Values of change in volume per atom and distance to the site's neighbours for 13 point defects in crystals that contain ruthenium. They were calculated in GPAW 26.7.0 with PBEsol.

<table>
<tr><th>crystal</th><th>crystal structure</th><th>defect</th><th>change in volume (%)</th><th>mean distance to neighbours (Å)</th></tr>
<tr><td>RuTe2</td><td>Pa-3</td><td>Sb-doped, cell of 24 atoms</td><td>5.4</td><td>2.925</td></tr>
<tr><td>AlRu</td><td>CsCl type</td><td>12.5% Sc</td><td>2.6</td><td>2.659</td></tr>
<tr><td>Al3NiRu2</td><td>Cmmm</td><td>25% Au, +0.75% biaxial strain in the (001) plane</td><td>1.6</td><td>2.767</td></tr>
<tr><td>Al2RhRu</td><td>P4/mmm</td><td>12.5% Au</td><td>0.9</td><td>2.659</td></tr>
<tr><td>TaCo2Ru</td><td>P4/mmm</td><td>25% Pd</td><td>0.4</td><td>2.632</td></tr>
<tr><td>RuSi</td><td>P2_13</td><td>12.5% Al</td><td>0.4</td><td>2.681</td></tr>
<tr><td>Ru4SiGe3</td><td>R3</td><td>Ir-doped, cell of 32 atoms</td><td>0.3</td><td>2.766</td></tr>
<tr><td>Al3CuIr2Ru2</td><td>I-4m2</td><td>16.7% Ge</td><td>0.2</td><td>2.561</td></tr>
<tr><td>TiNbRu2</td><td>P4/mmm</td><td>25% Ag, +1% biaxial strain in the (001) plane</td><td>0.2</td><td>2.774</td></tr>
<tr><td>NbAl2Ru2WMo2</td><td>P-4m2</td><td>25% Zn</td><td>-0.2</td><td>2.674</td></tr>
<tr><td>ScZrNi3Ru3</td><td>P-4m2</td><td>16.7% Fe</td><td>-1.0</td><td>2.672</td></tr>
<tr><td>RuSn2</td><td>I4/mcm</td><td>6.25% As</td><td>-1.2</td><td>3.172</td></tr>
<tr><td>Ru4Mo</td><td>P-6m2</td><td>12.5% Co</td><td>-1.8</td><td>2.620</td></tr>
</table>

There is no clear link between change in volume per atom and distance to the site's neighbours here.